# Crystals that contain sulfur compared by effective hole mass, band gap and effective electron mass

We calculated the effective hole mass, band gap and effective electron mass of 9 crystals that contain sulfur with LDA, using VASP 6.6.1, and list them in the table. The calculations use crystal structures that had already been relaxed with another method, PBEsol. The mean atomic mass in the table is not a result of the calculations but follows directly from the formula.

| crystal | structure | hole mass (mₑ) | mean atomic mass (u) | band gap (eV) | electron mass (mₑ) |
|---|---|---|---|---|---|
| GeSO3 | P2_1/m | 1.5 | 30.54 | 3.1 | 0.781 |
| Li8Te3S | Pm-3m | 0.5 | 39.20 | 2.2 | 0.344 |
| Y4SO5 | P2_12_12 | 1.1 | 46.77 | 2.9 | 0.744 |
| Y4S3O3 | Pnc2 | 1.3 | 49.98 | 2.4 | 0.914 |
| Cu4SO | P-43m | 0.3 | 50.37 | 1.2 | 0.176 |
| Y2GeS4 | I-4m2 | 0.5 | 54.10 | 1.0 | 0.382 |
| Rb4CrS4 | P-43m | 2.4 | 58.01 | 0.3 | 1.267 |
| PtSnS4 | Imma | 0.6 | 73.67 | 0.6 | 0.420 |
| Ba2Hf2S3O3 | Fmmm | 0.7 | 77.58 | 0.6 | 0.265 |

Crystals with a larger effective hole mass tend to have a larger effective electron mass as well. One exception is Ba2Hf2S3O3, which has a larger effective hole mass than Y2GeS4 (0.7 mₑ against 0.5 mₑ) but a smaller effective electron mass (0.265 mₑ against 0.382 mₑ). It is worth keeping in mind that LDA tends to give band gaps smaller than those found in measurements.